Crystals that contain phosphorus: formation energy, shear modulus and elastic constant C44

The data cover 6 crystals that contain phosphorus. For each one the table gives the formation energy, shear modulus and elastic constant C44. We calculated them with BLYP, using SIESTA 5.4.2.

| crystal | structure | formation energy (eV/atom) | shear modulus (GPa) | C44 (GPa) |
|---|---|---|---|---|
| Li4CdP2 | R-3m | -0.670 | 18.1 | 8.7 |
| Sc2PI3 | P4/mmm | -1.073 | 24.6 | 15.5 |
| Sc2PBr3 | P4/mmm | -1.517 | 29.3 | 16.5 |
| Al4AsP3 | R3m | -0.857 | 47.0 | 41.9 |
| CaZrP2 | R-3m | -1.394 | 51.2 | 56.7 |
| AlB2PN2 | P3m1 | -0.778 | 102.3 | 102.1 |

The order by elastic constant C44 and the order by shear modulus are identical in this table. AlB2PN2 has the highest elastic constant C44 in the table, 102.1 GPa. Li4CdP2 has the lowest elastic constant C44, 8.7 GPa.